Listed below are the mean nearest-neighbour distance and density of 17 crystals of three elements. The numbers come from calculations with PET-OMat-S as the method and UPET as the code. Unlike the other columns, the mean atomic mass needs no calculation. It is fixed by the chemical formula.

| crystal | mean atomic mass (u) | mean nearest-neighbour distance (Å) | density (g/cm³) |
|---|---|---|---|
| Fe3Ni3Pt2 (P4mm) | 91.7 | 2.565 | 12.169 |
| HfRuP (P-62m) | 103.5 | 2.536 | 11.419 |
| LaRu2Ge2 (I4/mmm) | 97.3 | 2.633 | 8.464 |
| Co8PN (P-42m) | 51.6 | 1.978 | 7.329 |
| LaFeTe3 (cubic perovskite) | 115.5 | 2.813 | 6.840 |
| Cd2TeSe (R-3m) | 107.8 | 2.942 | 6.818 |
| ScInCu (P6_3/mmc) | 74.4 | 2.775 | 6.521 |
| LaFeSi (P4/nmm) | 74.3 | 2.552 | 6.093 |
| Al2CoCu (Pmn2_1) | 44.1 | 2.483 | 5.817 |
| Cd5Te3Se2 (I-4m2) | 110.3 | 2.784 | 5.441 |
| Si3Sn3C2 (P3m1) | 58.1 | 2.193 | 5.254 |
| YAlGe (I4_1md) | 62.8 | 2.671 | 4.938 |
| YTiS3 (cubic perovskite) | 46.6 | 2.529 | 3.795 |
| AlSbP2 (P-4m2) | 52.7 | 2.471 | 3.467 |
| Si6Ge3C (Cm) | 39.8 | 2.230 | 3.458 |
| AlNO4 (I-4) | 17.5 | 1.450 | 2.552 |
| Na5LiC6 (Imm2) | 16.2 | 1.906 | 1.565 |

The density spans from 1.565 g/cm³ for Na5LiC6 to 12.169 g/cm³ for Fe3Ni3Pt2. As a rule, where the density is higher, the mean atomic mass is higher too. Compare Co8PN with Cd5Te3Se2: although Co8PN has the higher density, 7.329 g/cm³ as opposed to 5.441 g/cm³, its mean atomic mass (51.6 u) is lower than that of Cd5Te3Se2 (110.3 u). The atoms of Cd5Te3Se2 are heavier than those of Co8PN, yet Cd5Te3Se2 is less dense. The reason is the volume per atom, which is 33.7 Å³ for Cd5Te3Se2 and 11.7 Å³ for Co8PN. Splitting the table into the 3 crystals that contain carbon and the rest gives mean density values of 3.426 g/cm³ and 6.547 g/cm³.